Calculations with PBE, run in Quantum ESPRESSO 7.5, supplied the density of states near the Fermi level and defect formation energy of the 10 titanium vacancies collected in the table below.

```
crystal     crystal structure                                                                 defect  DOS within 0.4 eV of the Fermi level (states/eV per atom)  defect formation energy (eV)
TiNbSi4                  Amm2                                           Ti vacancy, cell of 29 atoms                                                       0.33                         2.033
Ti                        hcp                                           Ti vacancy, cell of 35 atoms                                                       1.30                         2.100
Ti5SnN6                  C2/m                             Ti vacancy (site 3 of 3), cell of 23 atoms                                                       0.37                         2.290
ZrTiAl2Sb2               F222                                           Ti vacancy, cell of 35 atoms                                                       0.54                         2.309
TiMoN2                  P-6m2                                           Ti vacancy, cell of 35 atoms                                                       0.32                         2.368
Ti3Hg                   Pm-3n                                           Ti vacancy, cell of 31 atoms                                                       1.25                         2.385
ZrTi3Si4                   Pm                             Ti vacancy (site 2 of 3), cell of 31 atoms                                                       0.49                         3.107
TiN                    I4/mmm  Ti vacancy, +3.6% biaxial strain in the (001) plane, cell of 31 atoms                                                       0.45                         3.507
Ti4Mo4C5                   Cm                             Ti vacancy (site 1 of 3), cell of 25 atoms                                                       0.56                         4.601
TiNbAlC                 P-3m1                                           Ti vacancy, cell of 31 atoms                                                       0.52                         5.663
```

In this set of crystals, the defect formation energy does not appear to depend in any clear way on the density of states near the Fermi level. The highest defect formation energy in the table belongs to the Ti vacancy in TiNbAlC, at 5.663 eV, while the Ti vacancy in TiNbSi4 sits at the other end with 2.033 eV.

The defects considered here are neutral, and their energies refer to atoms exchanged with the pure elements.